Elastic constant C12 and transverse speed of sound in a set of crystals of space group P4/mmm that contain ruthenium

This entry holds the elastic constant C12 and transverse speed of sound of 14 crystals of space group P4/mmm that contain ruthenium, as calculated with SevenNet-0 in SevenNet.

```
crystal     C12 (GPa)  transverse speed of sound (km/s)
NiPt2Ru        206.57                               2.1
Ni2Ru3         218.96                               2.0
Ba2ZrRuO6       94.19                               3.4
Sr2RuPbO6      107.82                               2.7
YVRu2          149.29                               2.0
TaAlRu2        192.07                               2.2
Al2CoCuRu2     185.40                               2.6
HfNbRu2Mo4     188.72                               1.4
BaSrRu2O6      118.31                               2.8
TiNb3Ru4       222.93                               1.6
Al4Ni3Ru       169.13                               2.5
BaSrTiRuO6     112.45                               3.4
NbCo2Ru        204.61                               2.4
La2AlRuO6      164.46                               2.8
```

Crystals with a higher elastic constant C12 tend to have a lower transverse speed of sound, though not in every case. Compare NbCo2Ru and YVRu2: elastic constant C12 204.61 GPa and 149.29 GPa, transverse speed of sound 2.4 km/s and 2.0 km/s. Here the crystal with the higher elastic constant C12 has the higher transverse speed of sound, against the trend. The 3 crystals that contain barium have a mean transverse speed of sound of 3.2 km/s, the others one of 2.2 km/s.